Using UPET with PET-OMat-S, the transverse speed of sound, longitudinal speed of sound and Poisson's ratio of 18 crystals that contain silicon were calculated, and they are listed in the following table.

```
crystal           structure  transverse speed of sound (km/s)  longitudinal speed of sound (km/s)  Poisson's ratio
HfCo6SiGe5             P6mm                             3.279                                 5.8            0.267
V12Si2GeSn             Fm-3                             2.884                                 6.0            0.351
Zr2TaSiC2              P3m1                             3.752                                 6.5            0.247
Mo3Si5Ge                 Cm                             4.816                                 7.7            0.184
CoNi2RuSi8             Cmmm                             2.918                                 6.5            0.376
Pd2Ru2Si3Ge              Pm                             3.251                                 6.0            0.289
HfSi4GeN8                P1                             4.121                                 7.5            0.286
Ni3RuSi3Ge               Pm                             3.455                                 6.4            0.291
ZrNbW2Si4                Pm                             3.200                                 5.9            0.288
NiPdSi         half-Heusler                             2.158                                 5.2            0.396
HfSi3Ge2C2             P3m1                             2.963                                 5.6            0.306
PtIrSi2                Pmm2                             2.123                                 4.6            0.362
TiPtSi2              Pmn2_1                             2.542                                 5.2            0.342
Li2Ga2SiGe            P-4m2                             3.186                                 5.4            0.227
Ti2Ni2SiGe              R3m                             3.837                                 6.7            0.258
MgSiSbAs                P-4                             2.344                                 4.4            0.303
Mo6SiGe                Pm-3                             3.533                                 6.5            0.286
Zr2HfTiSi4Ge4            C2                             3.511                                 5.8            0.218
```

Crystals with a higher transverse speed of sound mostly have a higher longitudinal speed of sound as well. Zr2HfTiSi4Ge4 and CoNi2RuSi8 break the pattern. The transverse speed of sound is 3.511 km/s for Zr2HfTiSi4Ge4 and 2.918 km/s for CoNi2RuSi8, yet the longitudinal speed of sound of Zr2HfTiSi4Ge4, 5.8 km/s, is lower than the 6.5 km/s of CoNi2RuSi8. On average, the longitudinal speed of sound is 6.3 km/s for the 11 crystals that contain germanium and 5.5 km/s for the rest. Mo3Si5Ge has the highest longitudinal speed of sound in the table, 7.7 km/s, and MgSiSbAs has the lowest, 4.4 km/s.